Calculations with LDA in FLEUR MaX-R8.1 were carried out for 8 crystals of space group P4/nmm, and the resulting band gaps are collected below. Relaxation of the structures had been carried out beforehand with PBEsol. The column of mean atomic mass is derived from the chemical formula alone. Band gaps from LDA usually fall below the measured values.

```
crystal	band gap (eV)	mean atomic mass (u)
NaAgSe	0.000	69.9
CaTi2Sn2	0.000	74.6
InSb	0.000	118.3
NaCuS	0.267	39.5
LiBeP	1.069	15.6
KLiTe	2.347	57.9
KLiSe	2.437	41.7
KLiS	2.974	26.0
```

Each step down the group lowers the band gap, as the series KLiS 2.974 eV, KLiSe 2.437 eV, KLiTe 2.347 eV shows. Crystals with a higher mean atomic mass tend to have a smaller band gap, though not without exceptions. An exception is seen for KLiTe and NaCuS: KLiTe has the higher mean atomic mass of the two (57.9 u against 39.5 u), yet its band gap is larger (2.347 eV against 0.267 eV). Another exception is given by KLiSe and LiBeP. Although KLiSe has a higher mean atomic mass than LiBeP, 41.7 u versus 15.6 u, a band gap of 2.437 eV is computed for it, which is larger than the 1.069 eV of LiBeP. If the table is divided, the 3 crystals that contain potassium give a mean band gap of 2.586 eV, and the others give 0.267 eV.